Calculated values of the minimum direct gap, volume per atom and formation energy for 11 crystals of space group Cmmm are collected in the table. The calculations used PBEsol in VASP 6.6.1.

| crystal | minimum direct gap (eV) | volume per atom (Å³) | formation energy (eV/atom) |
|---|---|---|---|
| La2TaAlO7 | 0.7 | 13.99 | -2.849 |
| MgNb2O6 | 2.3 | 11.41 | -2.787 |
| HfTiO4 | 2.2 | 11.34 | -3.358 |
| MgPt3O6 | 0.3 | 11.13 | -1.086 |
| ScTaO4 | 2.5 | 11.83 | -3.237 |
| Sr3Ti2SnO9 | 2.6 | 12.36 | -2.954 |
| CdPt3O6 | 0.2 | 11.68 | -0.775 |
| Sr3HfSn2O9 | 2.9 | 13.53 | -2.708 |
| InAlN2 | 1.8 | 10.53 | -0.457 |
| AlCuCl4 | 1.3 | 20.56 | -1.116 |
| TlBiBr4 | 1.2 | 38.81 | -0.860 |

For these crystals, the formation energy does not follow the volume per atom in any clear way. Although ScTaO4 and CdPt3O6 match closely in volume per atom, at 11.83 Å³ and 11.68 Å³, their formation energy is clearly different, -3.237 eV/atom against -0.775 eV/atom. For the volume per atom, the extremes are TlBiBr4 at 38.81 Å³ and InAlN2 at 10.53 Å³. For the 8 crystals that contain oxygen, the volume per atom averages 12.16 Å³. The other crystals average 23.30 Å³.